### Calculated distance to the site's neighbours and change in volume per atom for point defects in crystals that contain cadmium

The table below lists 13 point defects in crystals that contain cadmium. For each crystal it gives the distance to the site's neighbours and change in volume per atom. All values were calculated with Stillinger-Weber in LAMMPS.

```
crystal     crystal structure                      defect  mean distance to neighbours (Å)  change in volume (%)
Cd3SeS2                  P3m1  Te-doped, cell of 36 atoms                             2.72                  1.21
Cd6Se5S                  P3m1  Te-doped, cell of 36 atoms                             2.74                  1.19
CdHgSeS                   R3m  Te-doped, cell of 28 atoms                             2.73                  1.48
ZnCdHgS3                   Cm  Se-doped, cell of 36 atoms                             2.57                  0.61
ZnCdSeS                  P3m1  Te-doped, cell of 36 atoms                             2.67                  2.05
Zn3CdS4                 P-43m  Hg-doped, cell of 32 atoms                             2.51                  1.29
Zn2Cd2SeS3               P3m1  Hg-doped, cell of 32 atoms                             2.53                  1.65
CdTe              zinc blende   S-doped, cell of 32 atoms                             2.59                 -1.88
Cd3TeSe2                 P3m1   S-doped, cell of 54 atoms                             2.58                 -0.42
CdHg2Te3                 C222  Zn-doped, cell of 24 atoms                             2.68                 -1.41
Cd4Hg2SeS5                 Cm  Te-doped, cell of 36 atoms                             2.72                  1.75
Cd4Se3S                    Cm  Te-doped, cell of 32 atoms                             2.73                  1.35
CdHg2Se2S              Cmc2_1  Te-doped, cell of 36 atoms                             2.74                  1.74
```

Does the change in volume per atom depend on the distance to the site's neighbours here? The table gives no clear sign of it. Let us start with the change in volume per atom. Te-doped ZnCdSeS has the largest change in volume per atom in the table, at 2.05 %. S-doped CdTe has the smallest, at -1.88 %. Some crystals contain sulfur. There are 10 of them. On average, their change in volume per atom is 1.43 %. For the others, the average is -1.24 %.